Calculated elastic constant C11 and volume per atom of crystals that contain magnesium

We calculate the elastic constant C11 and volume per atom of 16 crystals that contain magnesium. We use MACE-MPA-0 and run the calculations in MACE 0.3.16. The table below shows the results. The column of mean atomic mass needs no calculation. The formula determines it.

```
crystal            C11 (GPa)  mean atomic mass (u)  volume per atom (Å³)
Mg2SbBr (R-3m)          52.8                    63                26.617
MgGeAs2 (I-42d)         80.7                    62                25.640
PrMg3 (Fm-3m)           61.2                    53                25.412
MgHgS2 (P-4m2)          83.1                    72                25.094
MgZn3TeS3 (P3m1)        82.8                    56                23.140
MgZn2CdS4 (P3m1)        91.1                    49                22.418
MgCuSeS (P3m1)          74.2                    50                22.408
Mg3Si2GeP6 (P31m)       63.8                    32                22.142
Mg2ZnAg3 (R-3m)        116.8                    73                18.922
MgSiAs2 (R-3m)         130.2                    51                18.785
MgGePN (P3m1)          170.7                    35                16.748
MgSeO (R3)              64.9                    40                15.290
MgIn2SnO6 (P-6m2)      195.2                    47                13.150
MgZnPt6O8 (Pm-3)       262.5                    87                12.124
MgHgC2O6 (R-3)         173.4                    34                11.046
Mg2ZnCoO4 (P4mm)       279.7                    30                 9.964
```

Mg2SbBr shows the lowest elastic constant C11, 52.8 GPa. Mg2ZnCoO4 shows the highest, 279.7 GPa. As a rule, a larger volume per atom comes with a lower elastic constant C11. The rule is a tendency, not a law. An exception is MgZn2CdS4 against MgSeO: MgZn2CdS4 has the larger volume per atom of the two (22.418 Å³ against 15.290 Å³), yet its elastic constant C11 of 91.1 GPa is higher than that of MgSeO (64.9 GPa). MgHgS2 and Mg3Si2GeP6 also break the trend. MgHgS2 has the larger volume per atom, 25.094 Å³ against 22.142 Å³. Yet its elastic constant C11 is higher than that of Mg3Si2GeP6, 83.1 GPa against 63.8 GPa. The 5 crystals that contain oxygen have a mean elastic constant C11 of 195.1 GPa. The others have a mean of 91.6 GPa.